# Longitudinal speed of sound, minimum optical phonon frequency, mean nearest-neighbour distance and shear modulus for a set of crystals of space group Imm2

The table below lists the longitudinal speed of sound, minimum optical phonon frequency, mean nearest-neighbour distance and shear modulus of 12 crystals of space group Imm2, which we calculate with LDA in VASP.

```
crystal      longitudinal speed of sound (km/s)  min. optical phonon at Γ (cm⁻¹)  mean nearest-neighbour distance (Å)  shear modulus (GPa)
ZnHg2Te3                                  3.118                            26.49                                2.667                   18
Al3SbAsP                                  5.801                            69.73                                2.454                   38
Al2Ga2InAs5                               5.040                            50.38                                2.457                   39
Al4GaAs5                                  5.653                            67.66                                2.440                   42
Ga3SbAsP                                  4.935                            58.75                                2.436                   43
Al2Ga2InP5                                6.316                            64.67                                2.367                   46
In2BAsP2                                  5.369                            62.36                                2.174                   47
Al4GaP5                                   7.487                            90.29                                2.351                   48
Al3PN2                                    9.300                           182.26                                1.963                   82
TaNbAs2                                   5.601                           135.10                                2.591                  101
B3SbAsP                                   7.633                           139.04                                2.052                  120
TaNbN2                                    7.794                           198.71                                2.196                  268
```

Crystals with a higher minimum optical phonon frequency tend to have a higher longitudinal speed of sound as well, though the relation is not strict. Compared with Al2Ga2InP5, TaNbAs2 has a higher minimum optical phonon frequency, 135.10 cm⁻¹ against 64.67 cm⁻¹, but a longitudinal speed of sound that is lower, 5.601 km/s against 6.316 km/s. For the crystals that contain gallium, 5 in number, the mean minimum optical phonon frequency is 66.35 cm⁻¹, while the remaining crystals average 116.24 cm⁻¹. The series B3SbAsP 139.04 cm⁻¹, Al3SbAsP 69.73 cm⁻¹, Ga3SbAsP 58.75 cm⁻¹ differs only in one element, taken from successive rows of one group, and the minimum optical phonon frequency falls throughout.